The following table summarises distance to the site's neighbours and change in volume per atom for 11 point defects in crystals that contain carbon. The values were computed in the unnamed plane-wave code at the r2SCAN level.

```
crystal	crystal structure	defect	mean distance to neighbours (Å)	change in volume (%)
TiTaNb2C4	P4mm	W-doped, cell of 32 atoms	2.20	-0.623
Ti8C5	R-3m	3.12% Zr	2.25	1.062
Zr3Ta2C5	R-3m	20% N	2.32	-1.486
Si4GeSnC4	I-4	Bi-doped, cell of 40 atoms	2.49	1.752
HfTa2C3	Immm	P-doped, cell of 30 atoms	2.42	2.983
TiTaCN	R3m	B-doped, cell of 28 atoms	2.18	0.635
LiC	Immm	Ca-doped, −1% biaxial strain in the (001) plane, cell of 64 atoms	2.53	1.875
Ti3WC2	Ima2	B-doped, cell of 24 atoms	2.16	1.007
TiTaC	Imma	V-doped, cell of 24 atoms	2.07	-1.323
Cr23C6	Fm-3m	W-doped, cell of 29 atoms	2.58	1.530
CdCN2	R-3m	Al-doped, cell of 32 atoms	2.04	-2.936
```

A general tendency is seen: as the change in volume per atom becomes larger, the distance to the site's neighbours mostly becomes larger too. An exception is seen for B-doped Ti3WC2 and Zr3Ta2C5 with 20% N: B-doped Ti3WC2 has the larger change in volume per atom of the two (1.007 % against -1.486 %), yet its distance to the site's neighbours is smaller (2.16 Å against 2.32 Å). The tendency is also broken by P-doped HfTa2C3 and W-doped Cr23C6: the change in volume per atom is larger for P-doped HfTa2C3 (2.983 %) than for W-doped Cr23C6 (1.530 %), yet the distance to the site's neighbours of P-doped HfTa2C3, 2.42 Å, is smaller than the 2.58 Å found for W-doped Cr23C6. At the ends of the range of the distance to the site's neighbours stand W-doped Cr23C6 (2.58 Å) and Al-doped CdCN2 (2.04 Å).